# Point defects in crystals that contain oxygen: distance to the site's neighbours and maximum gap near the Fermi level

This page collects the calculated distance to the site's neighbours and maximum gap near the Fermi level of 7 point defects in crystals that contain oxygen, obtained with PBE+D3(BJ) in VASP 6.6.1.

| crystal | crystal structure | defect | mean distance to neighbours (Å) | max. gap near the Fermi level (eV) |
|---|---|---|---|---|
| MgAl2SiO6 | P-3m1 | In-doped, cell of 40 atoms | 2.131 | 2.8 |
| CaH2O2 | P-3m1 | P-doped, cell of 30 atoms | 1.413 | 2.6 |
| Ti2CO2 | I-4m2 | P-doped, cell of 25 atoms | 2.502 | 0.9 |
| CdH2O2 | P-3m1 | 25% Ag | 2.338 | 0.7 |
| HgO | Pnma | N-doped, cell of 32 atoms | 2.070 | 0.6 |
| SnO | Pmn2_1 | 25% Bi | 2.286 | 0.5 |
| V2O5 | Pmmn | 10% N | 1.682 | 0.4 |

In this table, distance to the site's neighbours and maximum gap near the Fermi level show no clear relation.